Calculated distance to the site's neighbours and change in volume per atom for point defects in crystals that contain lithium

The numbers below are calculated, not measured: distance to the site's neighbours and change in volume per atom for 9 point defects in crystals that contain lithium, obtained with SevenNet-l3i5 in SevenNet 0.13.0.

```
crystal     crystal structure                                                                defect  mean distance to neighbours (Å)  change in volume (%)
Li2HfWO6                   R3                                            Pt-doped, cell of 40 atoms                            2.110                  2.22
Li3TaO4                 I-43m                                            Mg-doped, cell of 32 atoms                            2.137                  1.94
Li2Cr3TeO8               R-3m                                            In-doped, cell of 28 atoms                            2.190                  3.44
K3Li3AsP                  R3m                                             S-doped, cell of 32 atoms                            2.284                 −0.78
Li2Zn2AsP                 R3m  Si-doped, +1.2% biaxial strain in the (0001) plane, cell of 24 atoms                            2.534                  0.63
LiYS2                    R-3m                                                              14.3% Ti                            2.547                 −2.55
LiAuS                    Fddd                                            Br-doped, cell of 24 atoms                            2.735                  1.54
Li2MgTl               Heusler                                                              6.25% Zn                            2.852                 −0.67
Li                        hcp                                            Ga-doped, cell of 36 atoms                            2.921                 −3.02
```

As a rough rule, crystals with a larger distance to the site's neighbours here tend to have a smaller change in volume per atom, though not in every case. For Br-doped LiAuS and S-doped K3Li3AsP, the distance to the site's neighbours is 2.735 Å and 2.284 Å, and the change in volume per atom is 1.54 % and −0.78 %. Here the crystal with the larger distance to the site's neighbours has the larger change in volume per atom, against the tendency. Si-doped Li2Zn2AsP and LiYS2 with 14.3% Ti have nearly the same distance to the site's neighbours (2.534 Å and 2.547 Å), but their change in volume per atom differs clearly: 0.63 % against −2.55 %.